**Bulk modulus and maximum zone-centre phonon frequency without LO shift of crystals of space group P4/mmm that contain oxygen**

For 19 crystals of space group P4/mmm that contain oxygen, the table gives bulk modulus and maximum zone-centre phonon frequency without LO shift as calculated with MACE-MPA-0+D3(BJ) in MACE.

| crystal | bulk modulus (GPa) | max. phonon at Γ, no LO shift (cm⁻¹) |
|---|---|---|
| HfAl2PbO6 | 177.6 | 860 |
| BaZrAl2O6 | 183.0 | 851 |
| ZrAl2PbO6 | 179.7 | 850 |
| SrZrAl2O6 | 194.6 | 844 |
| CaZrAl2O6 | 200.3 | 843 |
| CaHfAl2O6 | 200.0 | 842 |
| BaSr2Hf3O9 | 167.8 | 823 |
| NaLaHf2O6 | 178.8 | 808 |
| NaLaZr2O6 | 171.6 | 789 |
| LaYAl2O6 | 200.1 | 765 |
| Ba3Hf2SnO9 | 155.5 | 726 |
| Ba2HfTiO6 | 169.7 | 717 |
| TaNbTl2O6 | 205.5 | 692 |
| Cs2TaNbO6 | 170.1 | 686 |
| Ba2TiPbO6 | 139.3 | 670 |
| Ba2YBiO6 | 112.4 | 655 |
| Sr6SnPbO2 | 48.7 | 335 |
| Yb2SO | 107.7 | 321 |
| BaSrSO | 54.6 | 228 |

At 205.5 GPa, the bulk modulus of TaNbTl2O6 is the highest in the table. At 48.7 GPa, that of Sr6SnPbO2 is the lowest. Crystals with a higher bulk modulus mostly have a higher maximum zone-centre phonon frequency without LO shift as well.

TaNbTl2O6 and HfAl2PbO6 run against this: TaNbTl2O6 has the higher bulk modulus (205.5 GPa against 177.6 GPa), yet its maximum zone-centre phonon frequency without LO shift is lower (692 cm⁻¹ against 860 cm⁻¹). In the series CaZrAl2O6 200.3 GPa, SrZrAl2O6 194.6 GPa, BaZrAl2O6 183.0 GPa, one element moves down its group and the bulk modulus falls at each step. The mean bulk modulus is 116.4 GPa among the 4 crystals that contain strontium and 170.1 GPa among the rest.